**Maximum shift of a host atom, outward shift of the neighbours and gap between filled and empty levels calculated for carbon vacancies**

The 11 carbon vacancies in the table below were treated with PBEsol in VASP, and their calculated maximum shift of a host atom, outward shift of the neighbours and gap between filled and empty levels are listed.

```json
[
  {"crystal": "CaCO3", "crystal structure": "R-3c", "defect": "C vacancy, cell of 29 atoms", "max. shift of a host atom (Å)": 1.07, "mean outward shift of neighbours (Å)": -0.5, "gap between filled and empty levels (eV)": 3.000},
  {"crystal": "KLaC4", "crystal structure": "C2", "defect": "C vacancy (5-fold site), cell of 23 atoms", "max. shift of a host atom (Å)": 0.56, "mean outward shift of neighbours (Å)": -0.3, "gap between filled and empty levels (eV)": 0.304},
  {"crystal": "Si2CSO", "crystal structure": "Cc", "defect": "C vacancy, cell of 29 atoms", "max. shift of a host atom (Å)": 0.61, "mean outward shift of neighbours (Å)": -0.1, "gap between filled and empty levels (eV)": 1.906},
  {"crystal": "TiSiC2", "crystal structure": "P3m1", "defect": "C vacancy (next to 4 Ti), +2% biaxial strain in the (0001) plane, cell of 31 atoms", "max. shift of a host atom (Å)": 0.07, "mean outward shift of neighbours (Å)": -0.1, "gap between filled and empty levels (eV)": 0.000},
  {"crystal": "Si4SnC5", "crystal structure": "Cm", "defect": "C vacancy (site 3 of 5), cell of 29 atoms", "max. shift of a host atom (Å)": 0.19, "mean outward shift of neighbours (Å)": 0.0, "gap between filled and empty levels (eV)": 0.393},
  {"crystal": "GeSiC2", "crystal structure": "P3m1", "defect": "C vacancy (next to 4 Ge), −1% biaxial strain in the (0001) plane, cell of 31 atoms", "max. shift of a host atom (Å)": 0.05, "mean outward shift of neighbours (Å)": 0.0, "gap between filled and empty levels (eV)": 0.000},
  {"crystal": "Si3Sn2C5", "crystal structure": "R3m", "defect": "C vacancy (site 4 of 5), cell of 29 atoms", "max. shift of a host atom (Å)": 0.24, "mean outward shift of neighbours (Å)": 0.0, "gap between filled and empty levels (eV)": 0.000},
  {"crystal": "SiC", "crystal structure": "R3m", "defect": "C vacancy (site 2 of 5), cell of 39 atoms", "max. shift of a host atom (Å)": 0.06, "mean outward shift of neighbours (Å)": 0.0, "gap between filled and empty levels (eV)": 0.236},
  {"crystal": "Y3TlC", "crystal structure": "Pm-3m", "defect": "C vacancy, cell of 39 atoms", "max. shift of a host atom (Å)": 0.07, "mean outward shift of neighbours (Å)": 0.1, "gap between filled and empty levels (eV)": 0.000},
  {"crystal": "Si3Ge2C5", "crystal structure": "R3m", "defect": "C vacancy (site 2 of 5), cell of 39 atoms", "max. shift of a host atom (Å)": 0.17, "mean outward shift of neighbours (Å)": 0.1, "gap between filled and empty levels (eV)": 0.264},
  {"crystal": "C", "crystal structure": "diamond", "defect": "C vacancy, cell of 31 atoms", "max. shift of a host atom (Å)": 0.11, "mean outward shift of neighbours (Å)": 0.1, "gap between filled and empty levels (eV)": 0.000}
]
```

Crystals with a larger maximum shift of a host atom generally have a larger gap between filled and empty levels as well. This tendency is not without exceptions. The C vacancy in Si3Sn2C5 has a larger maximum shift of a host atom than the C vacancy in SiC (0.24 Å against 0.06 Å), yet its gap between filled and empty levels is smaller (0.000 eV against 0.236 eV).